## Films with (11-20) faces, with calculated work function and density of states near the Fermi level

Values of work function and density of states near the Fermi level for 18 films with (11-20) faces. They were calculated in GPAW 26.7.0 with PBE.

```
crystal          crystal structure                    film  work function (eV)  DOS within 0.2 eV of the Fermi level (states/eV per atom)
MnCrTe2(11-20)                 R3m                   8.9 Å                4.76                                                       0.63
BaZrO2(11-20)                  R3m                   3.7 Å                2.24                                                       0.66
Al4CuRu(11-20)                R-3m                   6.2 Å                4.33                                                       0.65
InAgSn(11-20)                 P3m1                   8.5 Å                4.08                                                       0.52
AlCo(11-20)                   R-3m                   6.8 Å                4.13                                                       0.97
BaPtSb(11-20)                P-6m2                   9.2 Å                3.48                                                       0.84
MgPb(11-20)                   R-3m                   8.9 Å                3.69                                                       0.53
Ta3V2WC6(11-20)                  –   9 Å, W at the surface                4.48                                                       0.45
ZrNbC2(11-20)                 R-3m                   6.5 Å                3.52                                                       0.45
BaSi2(11-20)             CdI2 type                  10.2 Å                3.04                                                       0.31
MnAlNi(11-20)             P6_3/mmc                   6.2 Å                4.72                                                       0.94
AgAu(11-20)                   R-3m                   4.4 Å                4.78                                                       0.27
FeNi(11-20)                   R-3m                   7.6 Å                4.22                                                       1.10
MgB2(11-20)                 P6/mmm                   7.7 Å                4.41                                                       0.34
TaSiC2(11-20)                 P3m1                   6.4 Å                4.13                                                       0.28
TaC(11-20)                 WC type                   6.1 Å                3.96                                                       0.50
Nb2AlC(11-20)             P6_3/mmc                   7.8 Å                3.54                                                       0.64
Rh(11-20)                        –  8 Å, Rh at the surface                4.55                                                       1.64
```

AgAu(11-20) has the largest work function in the table, 4.78 eV. BaZrO2(11-20) has the smallest work function, 2.24 eV. In this table, work function and density of states near the Fermi level show no clear relation. The mean work function is 2.92 eV over the 3 crystals that contain barium. Over the others it is 4.22 eV. For MnAlNi(11-20) and AgAu(11-20), the work function is close (4.72 eV, 4.78 eV). The density of states near the Fermi level is 0.94 states/eV per atom for MnAlNi(11-20) and 0.27 states/eV per atom for AgAu(11-20).